The values in the table are not measured but calculated: minimum direct gap, shortest interatomic distance and width of the top valence band for 10 crystals of two elements, obtained with r2SCAN+rVV10 in the unnamed plane-wave code.

| crystal | minimum direct gap (eV) | shortest distance (Å) | top valence band width (eV) |
|---|---|---|---|
| SnSe2 (CdI2 type) | 1.49 | 2.71 | 1.56 |
| InSe (P6_3/mmc) | 0.85 | 2.64 | 1.76 |
| CoBr2 (CdI2 type) | 1.55 | 2.58 | 0.98 |
| MoSe2 (2H-MoS2 type) | 1.49 | 2.53 | 1.38 |
| CoCl2 (CdI2 type) | 1.57 | 2.43 | 1.08 |
| MoS2 (3R-MoS2 type) | 1.79 | 2.40 | 1.81 |
| NiCl2 (R-3m) | 2.43 | 2.39 | 0.81 |
| CrCl3 (R-3) | 2.50 | 2.34 | 1.16 |
| GaS (P6_3/mmc) | 2.24 | 2.33 | 2.08 |
| BN (P6_3/mmc) | 5.18 | 1.44 | 3.33 |

In this set, no crystal has a shortest interatomic distance above that of SnSe2 (2.71 Å), and none has one below that of BN (1.44 Å). Here the minimum direct gap and the shortest interatomic distance tend to move in opposite directions. A case that runs against it is SnSe2, whose minimum direct gap of 1.49 eV exceeds the 0.85 eV of InSe, while its shortest interatomic distance of 2.71 Å is larger than the value for InSe, 2.64 Å. A mean shortest interatomic distance of 2.63 Å is found for the 3 crystals that contain selenium, and one of 2.27 Å for the rest.